### Point defects in crystals that contain aluminium, calculated change in volume per atom, distance to the site's neighbours and maximum gap near the Fermi level

This page collects calculated change in volume per atom, distance to the site's neighbours and maximum gap near the Fermi level for 14 point defects in crystals that contain aluminium. The calculations used r2SCAN+D4 in the unnamed plane-wave code.

```
crystal      crystal structure                                                              defect  change in volume (%)  mean distance to neighbours (Å)  max. gap near the Fermi level (eV)
LiAlO2                P4_12_12                                                              25% Mg                   6.2                            2.028                                4.72
ZnAl2O4                 spinel                                          Se-doped, cell of 28 atoms                   6.0                            2.309                                2.94
AlAg2BS4                   I-4                                          In-doped, cell of 40 atoms                   4.0                            2.431                                2.37
LaAlO3                    R-3c                                          Hg-doped, cell of 70 atoms                   3.0                            2.144                                3.69
AlIn4As2P3                 R3m                                          Se-doped, cell of 30 atoms                   2.0                            2.719                                0.74
Al2Ga2Se3S                P3m1                                          Bi-doped, cell of 48 atoms                   1.4                            2.717                                0.88
AlN                   wurtzite                                          Cd-doped, cell of 72 atoms                   1.3                            2.154                                4.18
AlAgO2                    R-3m                                          Zn-doped, cell of 28 atoms                   1.3                            2.055                                1.96
Al2GaInN4                   Cm                                           C-doped, cell of 32 atoms                   1.0                            2.009                                1.35
Al2CuAgTe4                 I-4                                          Bi-doped, cell of 32 atoms                   0.5                            2.709                                1.29
AlGaInP3                  P3m1  Cd-doped, +1% biaxial strain in the (0001) plane, cell of 24 atoms                   0.4                            2.520                                1.29
AlAgSeS                    R3m                      25% Zn, +3% biaxial strain in the (0001) plane                   0.0                            2.232                                0.23
AlGaBAs3                  P3m1                                          Zn-doped, cell of 54 atoms                  -0.3                            2.375                                0.52
Al2In2SbAs3               Pmm2                                           P-doped, cell of 32 atoms                  -0.7                            2.495                                0.87
```

Of all entries, LiAlO2 with 25% Mg has the largest change in volume per atom, 6.2 %. P-doped Al2In2SbAs3 has the smallest one, -0.7 %. A larger maximum gap near the Fermi level mostly goes with a larger change in volume per atom here. An example against the trend: C-doped Al2GaInN4 has a maximum gap near the Fermi level of 1.35 eV, Se-doped AlIn4As2P3 one of 0.74 eV. The change in volume per atom of C-doped Al2GaInN4 is 1.0 %, which is smaller than 2.0 % for Se-doped AlIn4As2P3. The tendency also fails for Cd-doped AlN and In-doped AlAg2BS4. Cd-doped AlN has a larger maximum gap near the Fermi level than In-doped AlAg2BS4 (4.18 eV vs. 2.37 eV). Its change in volume per atom, however, is smaller than that of In-doped AlAg2BS4 (1.3 % vs. 4.0 %). 4 crystals in the table contain oxygen. Their mean change in volume per atom is 4.1 %, compared with 1.0 % for the remaining ones.